Calculations with PBE, carried out in SIESTA, provided the elastic constant C12 and elastic constant C13 of the 8 crystals of space group P3m1 given in the table. Unlike the other columns, the mean atomic mass is not obtained from the calculations but from the formula of each crystal.

```
crystal  mean atomic mass (u)  C12 (GPa)  C13 (GPa)
BaInAs                  109.0      19.94       25.7
ZnHgSe2                 106.0      40.87       35.2
GaAlAs2                  61.6      42.60       27.9
ZnBeS2                   34.6      54.49       44.1
AlGaPN                   35.4      70.68       51.6
MgSnN2                   42.8      81.34       61.7
MgGeN2                   31.2      85.92       53.4
ScInN2                   46.9     106.88       90.2
```

In general, a higher elastic constant C12 is accompanied by a higher elastic constant C13. Counter to this tendency, the elastic constant C13 of GaAlAs2 (27.9 GPa) is lower than that of ZnHgSe2 (35.2 GPa), even though the elastic constant C12 of GaAlAs2 is higher (42.60 GPa vs 40.87 GPa). The 4 crystals that contain nitrogen have a mean elastic constant C13 of 64.2 GPa, whereas the mean for the remaining crystals is 33.2 GPa. With 90.2 GPa, ScInN2 has the highest elastic constant C13 of all crystals in the table, whereas the elastic constant C13 of BaInAs is lowest, at 25.7 GPa.